Table of minimum optical phonon frequency and shear modulus for crystals of space group Cm

I ran MACE-MPA-0+D3(BJ) calculations in MACE on 14 crystals of space group Cm to get their minimum optical phonon frequency and shear modulus. The table gives the results.

```
crystal	min. optical phonon at Γ (cm⁻¹)	shear modulus (GPa)
W2Mo2SeS7	26.52	45.8
Bi2I3Br3	32.32	4.5
As2Se2S	33.49	14.1
Bi2Sb2Te3S3	38.43	15.7
Bi2Sb4Te9	39.93	17.8
Zn4TeSe3	43.25	23.7
Al2In3As5	49.28	24.7
Sn4Se5S3	54.38	19.9
Ga6SbAsP4	67.83	41.3
Al3InO6	81.06	48.0
MgZnCdO3	81.50	30.9
Y2Al3GaN6	86.20	54.9
Al4Ga4PN7	91.89	80.6
Si7SnC8	128.44	142.9
```

The highest minimum optical phonon frequency here belongs to Si7SnC8, at 128.44 cm⁻¹. At the other end is W2Mo2SeS7, with 26.52 cm⁻¹. On the whole, the minimum optical phonon frequency is higher where the shear modulus is higher. W2Mo2SeS7 does not fit this: its shear modulus is higher than that of Sn4Se5S3 (45.8 GPa against 19.9 GPa), yet its minimum optical phonon frequency is lower (26.52 cm⁻¹ against 54.38 cm⁻¹). Averaged over the 4 crystals that contain sulfur, the minimum optical phonon frequency is 38.20 cm⁻¹. For the rest it is 70.17 cm⁻¹.